## Computed net spin moments per atom for a set of crystals that contain oxygen

The net spin moments per atom in this table belong to 18 crystals that contain oxygen and result from calculations with PBEsol+U in SIESTA 5.4.2. A separate r2SCAN relaxation fixed the crystal structures before this step. Note the difference in origin: the calculations give the other values, while the formula gives the mean atomic mass.

| crystal | net moment per atom (μB) | mean atomic mass (u) |
|---|---|---|
| LaFe3B4O12 (R32) | 0.75 | 27.1 |
| YCrO3 (Pnma) | 0.60 | 37.8 |
| La2ScFeO6 (R-3) | 0.50 | 47.5 |
| Ta2FeO6 (P4_2/mnm) | 0.44 | 57.1 |
| CaFeSi2O6 (C2/c) | 0.40 | 24.8 |
| Ta2CoO6 (P4_2/mnm) | 0.33 | 57.4 |
| Ba3Mn2O8 (R-3m) | 0.31 | 50.0 |
| Ca3Mn2O8 (R-3m) | 0.31 | 27.5 |
| Ta2NiO6 (P4_2/mnm) | 0.22 | 57.4 |
| KMgNiIO6 (P312) | 0.20 | 34.5 |
| Ta2CuO6 (P4_2/mnm) | 0.11 | 57.9 |
| ZnCuSn4O10 (Amm2) | 0.06 | 47.7 |
| MnSnO3 (R-3) | 0.00 | 44.3 |
| MnCuO2 (P-1) | 0.00 | 37.6 |
| CoRh2O4 (spinel) | 0.00 | 47.0 |
| NiSnO3 (R-3) | 0.00 | 45.1 |
| MnO2 (P4_2nm) | 0.00 | 29.0 |
| CoSnO3 (R-3) | 0.00 | 45.1 |

The 4 crystals that contain iron have a mean net spin moment per atom of 0.52 μB. The others average 0.15 μB. The mean atomic mass goes up and down with no clear dependence on the net spin moment per atom.